The table lists the Debye temperature and volume per atom of 7 crystals of two elements, calculated with PET-OMat-S in UPET 0.3.1.

| crystal | elastic Debye temperature (K) | volume per atom (Å³) |
|---|---|---|
| ZnO (rock salt) | 451.93 | 10.222 |
| AgRh3 (Cu3Au type) | 348.78 | 14.872 |
| AlAg7 (Fm-3m) | 212.99 | 17.480 |
| RuW7 (P-4m2) | 326.47 | 16.170 |
| CaLi2 (P6_3/mmc) | 209.81 | 27.663 |
| Cu3Ge (Cu3Au type) | 261.12 | 12.786 |
| NbW5 (Cmmm) | 344.26 | 16.468 |

- ZnO has the highest Debye temperature in the table (451.93 K), and CaLi2 has the lowest Debye temperature (209.81 K).
- Debye temperature and volume per atom mostly change in opposite directions, with higher Debye temperatures going along with smaller volumes per atom.
- Compare NbW5 and Cu3Ge. With 344.26 K, the Debye temperature of NbW5 is higher than the 261.12 K of Cu3Ge, yet its volume per atom, 16.468 Å³, is larger than 12.786 Å³.
- For AlAg7 the Debye temperature is 212.99 K, for CaLi2 it is 209.81 K, almost the same. The volume per atom, by contrast, is 17.480 Å³ for AlAg7 and 27.663 Å³ for CaLi2.